Listed here are 9 crystals of space group P3m1 with their volume per atom and maximum atomic spin moment. I obtained every value from PBE+D3(BJ) calculations run in GPAW.

```
crystal,volume per atom (Å³),max. spin moment of an atom (μB)
V2Pt2TeS7,17.6,0.6
VMo2Se3S3,18.1,0.7
VW3Se6S2,19.0,0.8
VWSe3S,18.9,0.8
VSnS4,19.9,1.1
ZrVSe2S2,20.3,1.1
VSnSe3S,21.6,1.2
V2Pt2Se7S,19.7,1.4
VSn2Te3Se3,25.6,1.5
```

I see a general tendency for maximum atomic spin moment and volume per atom to increase together. V2Pt2Se7S and ZrVSe2S2 go against this: V2Pt2Se7S has the larger maximum atomic spin moment of the two (1.4 μB against 1.1 μB), yet its volume per atom is smaller (19.7 Å³ against 20.3 Å³). I find the largest value of maximum atomic spin moment for VSn2Te3Se3, 1.5 μB, and the smallest for V2Pt2TeS7, 0.6 μB. Taking only the 3 crystals that contain tin, the mean maximum atomic spin moment is 1.3 μB, compared with 0.9 μB for all other entries.